Calculations with TPSS in Quantum ESPRESSO 7.5 gave the densities of states near the Fermi level shown below for 6 crystals with the zinc-blende structure. The crystal structures were relaxed beforehand with a different method, PBEsol. Unlike the other columns, the mean atomic mass is fixed by the formula alone.

| crystal | mean atomic mass (u) | DOS within 0.2 eV of the Fermi level (states/eV per atom) |
|---|---|---|
| KC | 25.55 | 3.5 |
| NiO | 37.35 | 0.8 |
| CuO | 39.77 | 1.1 |
| CoSi | 43.51 | 0.5 |
| MoP | 63.46 | 0.7 |
| HfN | 96.25 | 0.3 |

The mean atomic mass and the density of states near the Fermi level tend to move in opposite directions. Where the mean atomic mass is higher, the density of states near the Fermi level is mostly lower. The tendency does not hold for CuO and NiO. Although CuO has the higher mean atomic mass, 39.77 u against 37.35 u, its density of states near the Fermi level of 1.1 states/eV per atom is higher than the 0.8 states/eV per atom of NiO. The extremes of density of states near the Fermi level are 3.5 states/eV per atom for KC and 0.3 states/eV per atom for HfN.